Using VASP with PBE, we calculated the density, mean nearest-neighbour distance and formation energy of 12 crystals that contain ruthenium. The table summarizes the values. The mean atomic mass in the table is not a result of the calculations. It follows directly from the formula.

| crystal | structure | density (g/cm³) | mean atomic mass (u) | mean nearest-neighbour distance (Å) | formation energy (eV/atom) |
|---|---|---|---|---|---|
| TiNbAl4CuRu | P-4m2 | 5.63 | 52 | 2.73 | −0.3056 |
| CoNi2RuSi8 | P4/mmm | 5.08 | 42 | 2.34 | −0.3918 |
| RuMoTe2Se2 | P2/m | 7.70 | 102 | 2.57 | −0.2120 |
| ScTaRu2Si2 | Pmn2_1 | 8.72 | 81 | 2.54 | −0.7569 |
| TiNb3Ru5W | Pm | 10.86 | 102 | 2.63 | −0.2698 |
| Ru2W | P-3m1 | 14.33 | 129 | 2.62 | 0.2084 |
| ZrRuMo4N6 | P3m1 | 8.76 | 55 | 2.16 | −0.3732 |
| Ti2FeRuO6 | R3 | 5.51 | 35 | 1.96 | −2.0749 |
| PtRuO4 | Cmmm | 9.08 | 60 | 1.98 | −0.7763 |
| Sc2Pd3Ru3C2 | P-4m2 | 8.70 | 74 | 2.23 | −0.2697 |
| La2Al8Ru | P4/mmm | 4.38 | 54 | 2.86 | −0.4039 |
| Co2AgRu | P3m1 | 10.10 | 82 | 2.51 | 0.3010 |

Of the crystals in the table, Co2AgRu has the highest formation energy, at 0.3010 eV/atom, and Ti2FeRuO6 has the lowest, at −2.0749 eV/atom. The mean atomic mass and the formation energy mostly move in the same direction. A crystal with a higher mean atomic mass usually also has a higher formation energy. One exception: ScTaRu2Si2 has a higher mean atomic mass than TiNbAl4CuRu (81 u against 52 u), while the formation energy of ScTaRu2Si2 is lower (−0.7569 eV/atom against −0.3056 eV/atom). PtRuO4 and CoNi2RuSi8 likewise go against the tendency. With a mean atomic mass of 60 u, PtRuO4 is above CoNi2RuSi8 at 42 u. Even so, the formation energy of PtRuO4 is lower: −0.7763 eV/atom against −0.3918 eV/atom. The mean atomic mass of ScTaRu2Si2 (81 u) is close to that of Co2AgRu (82 u), but the formation energy is clearly different, at −0.7569 eV/atom against 0.3010 eV/atom. Taking the 3 crystals that contain titanium as one group, their mean formation energy is −0.8834 eV/atom. The remaining crystals have a mean of −0.2972 eV/atom. The densities here are likely slightly too low, since PBE usually gives volumes a little larger than measured. The calculations do not establish that every crystal here can be made, and a few exist only on paper.